Calculations with LDA in Quantum ESPRESSO give the mean nearest-neighbour distance and work function shown here. The set holds 7 films that contain magnesium.

```
crystal,crystal structure,film,mean nearest-neighbour distance (Å),work function (eV)
Mg3Cu2O5(110),–,"8 Å, Cu at the surface",1.87,5.843
Mg2CdO3(10-10),P-3m1,10.6 Å,2.01,4.053
MgAl2Ru3(110),–,"12 Å, Mg at the surface",2.54,4.089
MgCuO2(001),I4_1/amd,9.1 Å,1.99,4.824
SrMgScCd(110),P4mm,7.8 Å,3.01,3.289
Mg3Ni2O5(110),–,"8 Å, Ni at the surface",1.85,5.408
MgZn2O3(100),C2/m,4.5 Å,2.05,4.582
```

In most cases, the work function is smaller when the mean nearest-neighbour distance is larger. This is a tendency, not a law. Take Mg3Cu2O5(110) and Mg3Ni2O5(110). Mg3Cu2O5(110) has the larger mean nearest-neighbour distance, 1.87 Å against 1.85 Å. But its work function is larger, 5.843 eV against 5.408 eV.